**Results for crystals of four elements: mean nearest-neighbour distance, formation energy and density**

Calculations with MACE-MPA-0+D3(BJ) in MACE give the mean nearest-neighbour distance, formation energy and density of 12 crystals of four elements, collected in the table.

| crystal | structure | mean nearest-neighbour distance (Å) | formation energy (eV/atom) | density (g/cm³) |
|---|---|---|---|---|
| Zn4Si3GeSb8 | P-4 | 2.601 | 0.0874 | 5.3 |
| ScGaInN3 | P2_1/m | 2.179 | -0.7006 | 6.8 |
| MgZnI2Br2 | Pmm2 | 2.553 | -1.2397 | 4.2 |
| YScInN3 | Imm2 | 2.292 | -1.2539 | 6.3 |
| CaMgPCl | R3m | 2.667 | -1.5004 | 2.4 |
| Mg2CdSn5O8 | Pm | 2.107 | -1.6763 | 5.4 |
| Ga8GeSnO16 | P-1 | 1.881 | -2.0336 | 5.6 |
| SiGeSn2O8 | I-4 | 1.791 | -2.0591 | 6.3 |
| ZnAlInO4 | Imma | 1.984 | -2.2131 | 5.7 |
| HfGe2SnO8 | Cmm2 | 1.938 | -2.3075 | 7.2 |
| SrCaSn2O6 | Amm2 | 2.133 | -2.4192 | 5.7 |
| Mg2SiSnO6 | R3 | 1.890 | -2.6205 | 4.8 |

Crystals with a larger mean nearest-neighbour distance tend to have a higher formation energy as well. Compared with Ga8GeSnO16, SrCaSn2O6 has a larger mean nearest-neighbour distance, 2.133 Å against 1.881 Å, and nevertheless a lower formation energy, -2.4192 eV/atom against -2.0336 eV/atom. The highest formation energy belongs to Zn4Si3GeSb8 (0.0874 eV/atom), the lowest to Mg2SiSnO6 (-2.6205 eV/atom).